The table lists the maximum gap near the Fermi level and maximum shift of a host atom of 10 point defects in crystals that contain selenium, calculated with PBEsol in the unnamed code.

\begin{tabular}{lrrrr}
\hline
crystal & crystal structure & defect & max. gap near the Fermi level (eV) & max. shift of a host atom (Å) \\
\hline
PtSe2 & – & Pt vacancy, sheet, cell of 35 atoms & 0.5 & 0.6 \\
Cd2TeSe & C222 & Cd vacancy, −3.6\% biaxial strain in the (110) plane, cell of 31 atoms & 0.5 & 0.4 \\
Cd4SeS3 & P3m1 & Se-on-S antisite (site 1 of 3), cell of 32 atoms & 0.7 & 0.1 \\
HfTiSe4 & Pc & Hf vacancy, cell of 23 atoms & 0.3 & 0.8 \\
Ge2SeS & – & S vacancy, sheet, cell of 35 atoms & 0.6 & 0.6 \\
Sn3Se5S & – & Sn vacancy (next to 6 Se), sheet, cell of 26 atoms & 0.7 & 1.1 \\
Zn5Be2Se3S4 & R3m & Zn interstitial, cell of 57 atoms & 0.6 & 0.2 \\
MgZn4Te2Se3 & Cm & Zn-on-Te antisite (next to 4 Zn), cell of 30 atoms & 0.5 & 0.8 \\
Zn5Se2S3 & R3m & S vacancy (site 3 of 3), cell of 29 atoms & 1.3 & 0.7 \\
Zn2TeSe & P-4m2 & Te vacancy, cell of 31 atoms & 1.3 & 0.8 \\
\hline
\end{tabular}

The maximum gap near the Fermi level does not follow the maximum shift of a host atom in any clear way here.